# Formation energy, mean nearest-neighbour distance and minimum optical phonon frequency in crystals that contain zinc

This table gives calculated values of the formation energy, mean nearest-neighbour distance and minimum optical phonon frequency for 9 crystals that contain zinc. The calculations were carried out with PET-MAD-S 1.6 in UPET.

```
crystal      structure  formation energy (eV/atom)  mean nearest-neighbour distance (Å)  min. optical phonon at Γ (cm⁻¹)
ZnCdTe2          P-4m2                      −0.578                               2.7049                            48.23
ZrZnCu2Se3S         P1                      −0.815                               2.3568                            51.87
MgZn3Se2S2        P3m1                      −1.097                               2.4003                            46.41
SrZnF4          P4/mmm                      −3.276                               2.2767                          −118.74
SrZnSi3           I4mm                      −0.180                               2.6462                            96.45
ZnSnBi2            R3m                       0.050                               2.7914                            29.79
Zn2AlCuS4        I-42m                      −1.007                               2.2884                            80.71
Zn2HgTe2Se        Imm2                      −0.503                               2.6047                            33.11
Zn5Cd3S8          P3m1                      −0.921                               2.3754                            22.44
```

Crystals with a larger mean nearest-neighbour distance tend to have a higher formation energy as well, although the relation is not strict. Not every pair follows this rule. With 2.4003 Å against 2.3568 Å, MgZn3Se2S2 has a larger mean nearest-neighbour distance than ZrZnCu2Se3S, but its formation energy is lower: −1.097 eV/atom compared with −0.815 eV/atom. Of all the entries, SrZnF4 shows the lowest formation energy and ZnSnBi2 the highest, with values of −3.276 eV/atom and 0.050 eV/atom respectively. Little separates SrZnF4 and Zn2AlCuS4 in mean nearest-neighbour distance (2.2767 Å and 2.2884 Å), but their formation energy clearly differs, at −3.276 eV/atom and −1.007 eV/atom respectively.

In the table of phonon frequencies, a negative value stands for an imaginary frequency. An imaginary frequency means that the structure is not stable in this form.